# Computed band gaps for crystals of space group R-3m that contain sulfur

For 17 crystals of space group R-3m that contain sulfur, we calculated the band gaps with SCAN, using VASP. The results are collected in the table below. The geometries used throughout were relaxed beforehand with PBE, a different method from the one used for the properties. The mean atomic mass listed alongside is simply derived from each formula.

<table>
<tr><th>crystal</th><th>mean atomic mass (u)</th><th>band gap (eV)</th></tr>
<tr><td>AgSbS2</td><td>73</td><td>0.224</td></tr>
<tr><td>AgBiS2</td><td>95</td><td>0.621</td></tr>
<tr><td>Hg2TeS</td><td>140</td><td>0.000</td></tr>
<tr><td>YTaS2</td><td>83</td><td>0.000</td></tr>
<tr><td>PbSnS2</td><td>98</td><td>0.157</td></tr>
<tr><td>Pb2SeS</td><td>131</td><td>0.673</td></tr>
<tr><td>TaBiS2</td><td>114</td><td>0.000</td></tr>
<tr><td>Pb4SeS3</td><td>125</td><td>0.702</td></tr>
<tr><td>InCo3SnS2</td><td>68</td><td>0.314</td></tr>
<tr><td>Ga2TeS</td><td>75</td><td>0.000</td></tr>
<tr><td>In2TeS</td><td>97</td><td>0.000</td></tr>
<tr><td>Mn2SO</td><td>39</td><td>1.073</td></tr>
<tr><td>Ni2SO</td><td>41</td><td>1.252</td></tr>
<tr><td>Co2SO</td><td>41</td><td>0.000</td></tr>
<tr><td>InAgS2</td><td>72</td><td>0.279</td></tr>
<tr><td>ZnPb3S4</td><td>102</td><td>0.542</td></tr>
<tr><td>Cu2SO</td><td>44</td><td>0.000</td></tr>
</table>

The band gap and the mean atomic mass vary largely independently of each other across the table.